# Minimum direct gap and effective hole mass calculated for crystals that contain indium

PBE calculations with VASP were performed for 11 crystals that contain indium, and the resulting minimum direct gap and effective hole mass are given in the table. The geometries used here were obtained from an earlier relaxation with PBEsol.

| crystal | structure | minimum direct gap (eV) | hole mass (mₑ) |
|---|---|---|---|
| InTlTeSe | Ima2 | 0.401 | 0.33 |
| Y2GaInO6 | P-6m2 | 2.713 | 1.18 |
| Al4InSb5 | Cm | 1.125 | 0.16 |
| ScGa2InO6 | R3 | 3.010 | 2.11 |
| YSc2InN4 | I-4m2 | 0.745 | 0.41 |
| GaInS2 | Pmn2_1 | 1.801 | 0.51 |
| In2AuCl3 | P-3m1 | 1.267 | 0.58 |
| AlInO3 | R3 | 2.795 | 2.11 |
| NaInS2 | Pna2_1 | 2.187 | 0.77 |
| InBN2 | Cm | 0.886 | 0.38 |
| Al3InN4 | P3m1 | 1.420 | 0.73 |

The largest minimum direct gap is found for ScGa2InO6 (3.010 eV), the smallest for InTlTeSe (0.401 eV). As a general tendency, crystals whose minimum direct gap is larger also have a larger effective hole mass.

This tendency is not followed by Al4InSb5 and YSc2InN4. Although the minimum direct gap of Al4InSb5 is larger (1.125 eV against 0.745 eV), its effective hole mass of 0.16 mₑ is smaller than the 0.41 mₑ of YSc2InN4. A mean minimum direct gap of 2.839 eV is found for the 3 crystals that contain oxygen, and of 1.229 eV for the others.